Listed below are the change in volume per atom and distance to the site's neighbours of 17 point defects in crystals that contain hafnium. All values were calculated with MACE-MPA-0 using MACE.

| crystal | crystal structure | defect | change in volume (%) | mean distance to neighbours (Å) |
|---|---|---|---|---|
| ZrHfS3O | Amm2 | N-doped, cell of 24 atoms | 0.49 | 2.065 |
| Hf2Ti3N5 | I4/mmm | 20% O | 0.77 | 2.180 |
| ZrHfN2 | P4/mmm | Ti-doped, cell of 32 atoms | -1.24 | 2.211 |
| Hf3TiCN3 | P4mm | 16.7% Nb | -0.91 | 2.254 |
| HfTiSbP | P6_3mc | C-doped, cell of 32 atoms | -2.08 | 2.300 |
| Hf2Ta3C5 | I4/mmm | 4% O | 0.26 | 2.343 |
| Cs2HfCl6 | Fm-3m | S-doped, cell of 36 atoms | 1.46 | 2.345 |
| Hf5C2N3 | C2/m | O-doped, cell of 30 atoms | 0.20 | 2.354 |
| Hf3CN2 | P2/m | 25% O | 0.63 | 2.357 |
| HfO2 | P2_1/c | La-doped, cell of 24 atoms | 5.65 | 2.404 |
| HfCoNiSi2 | C2/m | Al-doped, cell of 30 atoms | 1.08 | 2.414 |
| HfPtSi | half-Heusler | 25% Co | -4.12 | 2.522 |
| Hf4Ni7Ge6 | Im-3m | 14.3% Pd | 2.47 | 2.590 |
| Hf3Ge2 | P4/mbm | 8.33% Zr | 0.29 | 2.795 |
| ZrHfAs2 | P-6m2 | Sb-doped, cell of 32 atoms | 1.10 | 2.914 |
| HfVMo2 | P2/m | 12.5% Ta | 0.85 | 2.987 |
| ZrHfAl | Ima2 | 12.5% W | -2.31 | 3.193 |

- For these crystals, the change in volume per atom shows no clear dependence on the distance to the site's neighbours.
- La-doped HfO2 has the largest change in volume per atom of the table, 5.65 %, and HfPtSi with 25% Co the smallest, -4.12 %.
- For La-doped HfO2 and Al-doped HfCoNiSi2, the distance to the site's neighbours is almost the same (2.404 Å, 2.414 Å), whereas the change in volume per atom is clearly different (5.65 %, 1.08 %).